Listed here are 6 crystals of space group R-3 together with their maximum atomic spin moment and band gap, each value having been calculated at the r2SCAN level in Quantum ESPRESSO. Before the calculations, the structures were relaxed with PBEsol.

| crystal | max. spin moment of an atom (μB) | band gap (eV) |
|---|---|---|
| FeCo3S8 | 1.0 | 0.00 |
| Ba2LaRuO6 | 1.7 | 1.28 |
| Sr2LaRuO6 | 1.7 | 1.38 |
| Ti2AlFeO6 | 3.3 | 0.35 |
| La2AlFeO6 | 3.9 | 1.79 |
| TiMnO3 | 4.0 | 1.94 |

A larger maximum atomic spin moment is usually accompanied by a larger band gap in this table. Not every pair follows the trend. Ti2AlFeO6, whose maximum atomic spin moment is larger than that of Sr2LaRuO6 (3.3 μB versus 1.7 μB), has a band gap of 0.35 eV, which is smaller than the 1.38 eV found for Sr2LaRuO6.